# Calculated volume per atom and density for crystals of four elements

Here are 10 crystals of four elements together with their volume per atom and density. These values are calculated, not measured: the method is r2SCAN, and the program is VASP 6.6.1. Note the difference in kind here: the mean atomic mass comes from the formula alone, not from the calculations.

| crystal | structure | mean atomic mass (u) | volume per atom (Å³) | density (g/cm³) |
|---|---|---|---|---|
| SnPbTeS | Pmmn | 121.39 | 29.496 | 6.83 |
| CdCu2GeSe4 | I-4 | 78.50 | 23.213 | 5.62 |
| Nb12Al2GaSn | Fm-3 | 84.83 | 17.626 | 7.99 |
| Ti2NbVSi8 | C222 | 38.69 | 13.749 | 4.67 |
| CoNi2RuSi8 | R3m | 41.84 | 13.259 | 5.24 |
| ScAl2In2N5 | I-4m2 | 39.86 | 13.163 | 5.03 |
| Ti5TaAl2C4 | P3m1 | 43.52 | 12.767 | 5.66 |
| Y2ScAlN4 | I4/mmm | 38.22 | 12.612 | 5.03 |
| Sc3Al3Ga2N8 | Cmm2 | 29.21 | 12.133 | 4.00 |
| Sc6AlInN8 | Pmm2 | 32.72 | 11.256 | 4.83 |

There is a clear tendency here: where the mean atomic mass is higher, the density is usually higher too. Compare SnPbTeS and Nb12Al2GaSn. SnPbTeS has the higher mean atomic mass, 121.39 u against 84.83 u. But its density, 6.83 g/cm³, is lower than the 7.99 g/cm³ of Nb12Al2GaSn. Although its atoms are heavier, SnPbTeS is the less dense of the two, because they take up more room: 29.496 Å³ per atom against 17.626 Å³ for Nb12Al2GaSn. The mean density is 4.72 g/cm³ for the 4 crystals that contain nitrogen and 6.00 g/cm³ for those that do not. Of all the crystals listed, Nb12Al2GaSn has the highest density, 7.99 g/cm³, while Sc3Al3Ga2N8 has the lowest, 4.00 g/cm³.